Calculated values of mean nearest-neighbour distances for 18 crystals of space group Fmm2 follow. Method: PBE, program: the unnamed code. Unlike the other columns, mean atomic mass follows directly from the formula.

```
crystal          mean nearest-neighbour distance (Å)  mean atomic mass (u)
Li3PSe2S2                                       2.27                    34
Na3PSe2S2                                       2.41                    40
Co2Ni2Si7Sn                                     2.33                    46
K3PSe2S2                                        2.53                    46
YScAl2In4N8                                     2.21                    47
Al2Ga2As3P                                      2.43                    56
Al2In2As3P                                      2.49                    67
Al12Ni2Rh6Ir3Ru                                 2.56                    72
Cd2Sn2AsP3                                      2.58                    79
Al2Ga2Sb3As                                     2.58                    79
SiGe4Sn3                                        2.55                    84
Rb2HfI3Cl3                                      2.92                    93
Cs2SnI3Cl3                                      2.97                    97
Mg3ZnCd8Pd2Pt2                                  2.84                   103
NiCuIr                                          2.49                   105
MgZnCd4PdPt                                     2.84                   105
Cs2SnI3Br2Cl                                    3.02                   107
ZrHfIn3Au3                                      3.02                   151
```

- Where the mean nearest-neighbour distance is larger, the mean atomic mass is usually higher too.
- Cd2Sn2AsP3 and NiCuIr go against this: Cd2Sn2AsP3 has the larger mean nearest-neighbour distance (2.58 Å against 2.49 Å), yet its mean atomic mass is lower, 79 u against 105 u.
- Mean nearest-neighbour distance down the group, one element varied: Li3PSe2S2 2.27 Å, Na3PSe2S2 2.41 Å, K3PSe2S2 2.53 Å. Each step is an increase.